### Table of calculated band gap, density and mean nearest-neighbour distance for crystals of space group I-4

Calculations with PBE+D3(BJ) in CP2K were carried out for 7 crystals of space group I-4. The table gives the resulting band gap, density and mean nearest-neighbour distance. The mean atomic mass requires no calculation of the crystal, as it is fixed by the chemical formula.

```
crystal     mean atomic mass (u)  band gap (eV)  density (g/cm³)  mean nearest-neighbour distance (Å)
Li2GePbTe4                 100.5           0.00            4.928                                 2.72
AlGaIn2Sb4                 101.7           0.15            5.269                                 2.71
LiIn2CuTe4                 101.3           0.58            5.412                                 2.66
In2CdSe4                    94.0           0.88            5.453                                 2.63
In5As4P                     90.5           0.00            5.322                                 2.61
InCuGeSe4                   81.0           0.50            5.344                                 2.44
AlGaIn2N4                   47.8           0.96            5.991                                 1.98
```

In5As4P and InCuGeSe4 differ little in density, with 5.322 g/cm³ and 5.344 g/cm³ respectively, but considerably in band gap, with 0.00 eV and 0.50 eV. As a rule, the crystals whose density is higher are also those whose band gap is larger. The tendency is not without exceptions. The tendency does not hold for In5As4P and AlGaIn2Sb4: with 5.322 g/cm³ the density of In5As4P is higher than the 5.269 g/cm³ of AlGaIn2Sb4, while the band gap of In5As4P, 0.00 eV, is smaller than that of AlGaIn2Sb4, 0.15 eV. As is usual for PBE+D3(BJ), the calculated band gaps are expected to fall below measured values.